Calculations with PBE in CP2K were carried out for 16 crystals of space group P4/mmm, and the resulting volume per atom and formation energy are tabulated below. Values of the mean atomic mass derive from the formula rather than from the calculations.

\begin{tabular}{lrrr}
\hline
crystal & volume per atom (Å³) & mean atomic mass (u) & formation energy (eV/atom) \\
\hline
TiRu2Mo & 14.8 & 86 & -0.2731 \\
ZrTiC2 & 11.8 & 41 & -0.8280 \\
Sr2NbPbO6 & 15.4 & 57 & -2.2332 \\
SrHfAl2O6 & 10.2 & 42 & -2.9167 \\
Ca2TiNbO6 & 12.5 & 32 & -2.9277 \\
ZnCuO2 & 10.0 & 40 & -0.8426 \\
CdPb3Te2S2 & 30.1 & 132 & -0.3695 \\
HfAlC2 & 11.3 & 57 & -0.1119 \\
Ta2NbCo9 & 11.9 & 82 & -0.1999 \\
MgHgTeSe & 25.8 & 108 & -0.4764 \\
NaLaHf2O6 & 13.6 & 61 & -3.2984 \\
TiGe2SnO6 & 12.6 & 41 & -1.4166 \\
PdIr & 14.8 & 149 & 0.2135 \\
Rb2InAuI6 & 42.9 & 124 & -0.9293 \\
TiNbN2 & 10.2 & 42 & -1.3973 \\
LaTi2S4I & 26.8 & 61 & -1.4153 \\
\hline
\end{tabular}

Where the mean atomic mass is higher, the volume per atom is usually larger too. An exception is SrHfAl2O6: its mean atomic mass is higher than that of Ca2TiNbO6 (42 u against 32 u), yet its volume per atom is smaller (10.2 Å³ against 12.5 Å³). Rb2InAuI6 has the largest volume per atom of the table, 42.9 Å³, and ZnCuO2 the smallest, 10.0 Å³.